I used GPAW with PBEsol to calculate the maximum gap near the Fermi level and distance to the site's neighbours of 8 point defects in crystals that contain germanium, and the table lists the results.

```
crystal     crystal structure                      defect  max. gap near the Fermi level (eV)  mean distance to neighbours (Å)
Cd4SiGeO8                P3m1                     12.5% F                                0.63                           1.6633
Si7Ge                   I-42m  Sb-doped, cell of 32 atoms                                0.35                           2.5652
SiGe              zinc blende                    12.5% Ga                                0.27                           2.4231
GeO2                   P3_121                     16.7% N                                1.53                           1.8514
ZrPtGe           half-Heusler  Ag-doped, cell of 24 atoms                                1.04                           2.6836
Ge2TeSe                     –               25% Br, sheet                                0.42                           3.0073
GeSnTeSe                  R3m  Au-doped, cell of 28 atoms                                0.26                           2.5642
Li2GePbSe4                I-4  Sn-doped, cell of 32 atoms                                0.38                           2.8710
```

Sorting the crystals by maximum gap near the Fermi level does not bring their distances to the site's neighbours into any recognizable pattern.